**Calculated change in volume per atom, distance to the site's neighbours and maximum gap near the Fermi level of point defects in crystals that contain aluminium**

Calculations with PBEsol in Quantum ESPRESSO have now been completed for 10 point defects in crystals that contain aluminium, and the table presents the resulting change in volume per atom, distance to the site's neighbours and maximum gap near the Fermi level.

| crystal | crystal structure | defect | change in volume (%) | mean distance to neighbours (Å) | max. gap near the Fermi level (eV) |
|---|---|---|---|---|---|
| AlF3 | ReO3 type | 25% Zn | 7.044 | 1.94 | 6.96 |
| Al2B3N5 | R3m | Pb-doped, cell of 40 atoms | 3.397 | 2.13 | 1.15 |
| V2AlAuO7 | C2 | Mo-doped, cell of 33 atoms | 1.117 | 1.81 | 1.52 |
| AlIn3N4 | P-43m | Pb-doped, cell of 32 atoms | 3.673 | 2.22 | 0.70 |
| InAlN2 | Pmn2_1 | 6.25% O | 0.787 | 2.08 | 0.76 |
| Ga3AlN4 | P3m1 | Ge-doped, cell of 32 atoms | 1.631 | 1.95 | 1.94 |
| ScAlGa2N4 | P-42m | Pb-doped, cell of 32 atoms | 3.436 | 2.29 | 1.39 |
| AlH3 | Pnnm | 8.33% Ge | 2.006 | 1.76 | 1.74 |
| AlCoO3 | R-3 | In-doped, cell of 40 atoms | 2.737 | 2.11 | 1.20 |
| AlBP2 | P-4m2 | Hg-doped, cell of 32 atoms | 0.468 | 2.44 | 0.30 |

Of the crystals in the table, AlF3 with 25% Zn has the largest maximum gap near the Fermi level, at 6.96 eV, and Hg-doped AlBP2 the smallest, at 0.30 eV. Crystals with a larger maximum gap near the Fermi level tend to have a smaller distance to the site's neighbours, although the relation is not strict. One departure from the trend concerns Pb-doped ScAlGa2N4 and InAlN2 with 6.25% O. With a maximum gap near the Fermi level of 1.39 eV, Pb-doped ScAlGa2N4 lies above InAlN2 with 6.25% O at 0.76 eV, but its distance to the site's neighbours, 2.29 Å, is larger than that of InAlN2 with 6.25% O, 2.08 Å.